This table reports calculated Poisson's ratio and lattice parameter a for 17 crystals with the half-Heusler structure that contain silicon. The calculations were made with PBEsol in VASP.

```
crystal  Poisson's ratio   a (Å)
ZrPtSi             0.323  6.0717
TaNiSi             0.328  5.6107
VNiSi              0.310  5.4204
NbNiSi             0.323  5.6260
LiAlSi             0.175  5.8996
RuWSi              0.343  5.7742
VRuSi              0.409  5.6591
NiMoSi             0.394  5.5393
LiInSi             0.192  6.1967
TiNiSi             0.254  5.5152
CoPtSi             0.341  5.5310
VWSi               0.475  5.8468
VPtSi              0.375  5.7602
NbRuSi             0.373  5.8551
HfPdSi             0.322  5.9987
NbPtSi             0.422  5.9450
CoSiGe             0.349  5.4487
```

At 0.475, the Poisson's ratio of VWSi is the highest in the set. The lowest Poisson's ratio belongs to LiAlSi, with 0.175. Across this set, the Poisson's ratio gives no reliable indication of the lattice parameter a.